This table holds calculated values of the lattice parameter a and Debye temperature for 11 crystals of the CsCl type. The calculations were done in UPET at the PET-MAD-S 1.6 level.

| crystal | a (Å) | elastic Debye temperature (K) |
|---|---|---|
| InI | 4.2259 | 122 |
| LaHg | 3.9001 | 134 |
| YHg | 3.7158 | 188 |
| ScCd | 3.5324 | 288 |
| MgAg | 3.3002 | 276 |
| LiHg | 3.2968 | 147 |
| MgAu | 3.2786 | 214 |
| ZrNi | 3.1948 | 205 |
| TiOs | 3.0891 | 366 |
| MgRh | 3.0868 | 419 |
| AlRu | 2.9807 | 513 |

For the Debye temperature, the two extremes are AlRu, at 513 K, and InI, at 122 K. Crystals with a higher Debye temperature mostly have a smaller lattice parameter a, although this is a tendency rather than a strict rule. Compare ScCd with ZrNi. Although the Debye temperature of ScCd (288 K) is higher than that of ZrNi (205 K), the lattice parameter a of ScCd (3.5324 Å) is larger than that of ZrNi (3.1948 Å). For the 3 crystals that contain mercury, the mean Debye temperature comes to 156 K. The remaining crystals average 300 K.